# Band gap, volume per atom, elastic constant C44 and Young's modulus computed for crystals that contain silver

Values of band gap, volume per atom, elastic constant C44 and Young's modulus for 6 crystals that contain silver follow. They were calculated with AM05 in VASP 6.6.1.

\begin{tabular}{lrrrr}
\hline
crystal & band gap (eV) & volume per atom (Å³) & C44 (GPa) & Young's modulus (GPa) \\
\hline
AlAgTe2 (P3m1) & 0.00 & 26.251 & 12.28 & 47.4 \\
Cs2YAgI6 (Fm-3m) & 2.44 & 43.281 & 6.93 & 16.9 \\
KAg2Sb (Heusler) & 0.00 & 22.825 & 10.09 & 27.3 \\
LiAgF2 (P3m1) & 1.68 & 12.823 & 6.04 & 34.8 \\
Ca3Ag3AsP2 (P-62m) & 0.00 & 19.661 & 50.31 & 114.3 \\
Cs2YAgCl6 (Fm-3m) & 3.73 & 30.554 & 8.93 & 20.9 \\
\hline
\end{tabular}

The highest elastic constant C44 belongs to Ca3Ag3AsP2, at 50.31 GPa. The lowest elastic constant C44 belongs to LiAgF2, at 6.04 GPa. Crystals with a larger band gap mostly have a lower elastic constant C44. The trend does not hold for Cs2YAgCl6 and LiAgF2. Cs2YAgCl6 has the larger band gap, 3.73 eV against 1.68 eV, but its elastic constant C44 is higher, 8.93 GPa against 6.04 GPa.